## Calculated defect formation energy and outward shift of the neighbours of point defects in crystals that contain tungsten

PET-OMat-S+D3(BJ) calculations in UPET 0.3.1 gave the defect formation energy and outward shift of the neighbours listed here for 9 point defects in crystals that contain tungsten.

\begin{tabular}{lrrrr}
\hline
crystal & crystal structure & defect & defect formation energy (eV) & mean outward shift of neighbours (Å) \\
\hline
WSeS & P3m1 & W vacancy (site 1 of 4), cell of 35 atoms & 4.92 & -0.036 \\
W4Se3S5 & P3m1 & Se-on-W antisite (site 3 of 4), cell of 36 atoms & 4.69 & 0.117 \\
W4TeSe7 & P3m1 & W vacancy (site 2 of 4), cell of 35 atoms & 4.27 & -0.051 \\
W3MoS8 & Imm2 & S vacancy (site 1 of 4), cell of 23 atoms & 3.56 & -0.025 \\
WMoSe4 & P-6m2 & Se vacancy (next to 3 Mo), −1.2\% biaxial strain in the (0001) plane, cell of 23 atoms & 3.20 & -0.022 \\
WTeSe & P-6m2 & W vacancy (next to 6 Te), cell of 23 atoms & 1.94 & -0.082 \\
W2Se3S & C2/m & Se-on-S antisite, cell of 24 atoms & 0.61 & 0.026 \\
CrWSe2S2 & P3m1 & Cr-on-W antisite, cell of 24 atoms & 0.33 & -0.078 \\
WMoSe2S2 & P-6m2 & Mo-on-W antisite, cell of 24 atoms & -0.37 & -0.003 \\
\hline
\end{tabular}

Sorting by defect formation energy gives no clear order in outward shift of the neighbours. Of all entries, the Se-on-W antisite in W4Se3S5 has the largest outward shift of the neighbours, at 0.117 Å, while the W vacancy in WTeSe has the smallest, at -0.082 Å. For the 6 crystals that contain sulfur, the outward shift of the neighbours averages 0.000 Å. For the others it averages -0.052 Å. The energies given are those of neutral defects, taking atoms from or giving them to the pure elements.